Surface energy, mean nearest-neighbour distance, band gap and electron affinity of films with (100) faces that contain nitrogen

The values in the table are computed ones: the surface energy, mean nearest-neighbour distance, band gap and electron affinity of 11 films with (100) faces that contain nitrogen, from r2SCAN runs in the unnamed plane-wave code.

```
crystal          crystal structure    film  surface energy (J/m²)  mean nearest-neighbour distance (Å)  band gap (eV)  electron affinity (eV)
Sc4InN5(100)                  C2/m  13.8 Å                  3.437                                 2.13           0.00                   3.319
YAl2N3(100)                 P2_1/m  11.1 Å                  2.893                                 1.95           0.25                   2.557
Al2GaInN4(100)                 I-4   6.8 Å                  2.883                                 1.86           0.44                   4.611
Sc5AlN6(100)                  C2/m  19.9 Å                  1.230                                 2.16           0.47                   2.988
YSc4N5(100)                   C2/m  14.1 Å                  3.123                                 2.15           0.58                   3.310
Sc4AlN5(100)                  I4/m  13.9 Å                  1.818                                 2.10           0.87                   2.930
Sc2GaN3(100)                Cmc2_1  16.1 Å                  1.656                                 2.00           1.38                   1.668
Sc3Al2N5(100)                 C2/m   6.9 Å                  1.955                                 1.98           1.87                   2.765
Lu2Si3N4O3(100)            P-42_1m  11.4 Å                  2.752                                 1.74           1.87                   2.979
ZnAlNO(100)                 Pca2_1  11.0 Å                  1.732                                 1.83           2.17                   3.492
TaZn2N3(100)                Cmc2_1   4.9 Å                  1.175                                 1.92           2.33                   3.249
```

The surface energy spans the range from 1.175 J/m² for TaZn2N3(100) to 3.437 J/m² for Sc4InN5(100). Crystals with a larger band gap tend to have a lower surface energy, though this is not a strict rule. An example that breaks the trend is Lu2Si3N4O3(100), which has a larger band gap than Sc5AlN6(100) (1.87 eV and 0.47 eV) but a surface energy that is higher (2.752 J/m² and 1.230 J/m²).